**Table of density and volume per atom for crystals of space group P2/m**

For 8 crystals of space group P2/m we computed the density and volume per atom at the LDA level in SIESTA. The results are given in the following table.

```json
[
  {"crystal": "TaBiSe4", "density (g/cm³)": 8.043, "volume per atom (Å³)": 24.29},
  {"crystal": "Ti3Al2Cu", "density (g/cm³)": 4.947, "volume per atom (Å³)": 14.61},
  {"crystal": "TaBiTe4", "density (g/cm³)": 8.435, "volume per atom (Å³)": 29.54},
  {"crystal": "MgAl", "density (g/cm³)": 2.253, "volume per atom (Å³)": 18.90},
  {"crystal": "ZrPtS4", "density (g/cm³)": 6.132, "volume per atom (Å³)": 18.71},
  {"crystal": "InSbTe3", "density (g/cm³)": 6.752, "volume per atom (Å³)": 30.47},
  {"crystal": "Nb2O5", "density (g/cm³)": 4.655, "volume per atom (Å³)": 13.55},
  {"crystal": "TaBiS4", "density (g/cm³)": 6.713, "volume per atom (Å³)": 21.36}
]
```

The density and the volume per atom mostly move together here. A crystal with a higher density usually also has a larger volume per atom. For Ti3Al2Cu against MgAl it works the other way: the higher density belongs to Ti3Al2Cu (4.947 g/cm³ against 2.253 g/cm³), but the volume per atom of Ti3Al2Cu is smaller (14.61 Å³ against 18.90 Å³).

Density is the mean atomic mass divided by the volume per atom. With mass in u and volume in Å³, multiplying by 1.6605 gives g/cm³. The density is highest for TaBiTe4 (8.435 g/cm³) and lowest for MgAl (2.253 g/cm³).

Volumes from LDA tend to come out a little smaller than measured ones, which makes the densities a little too high.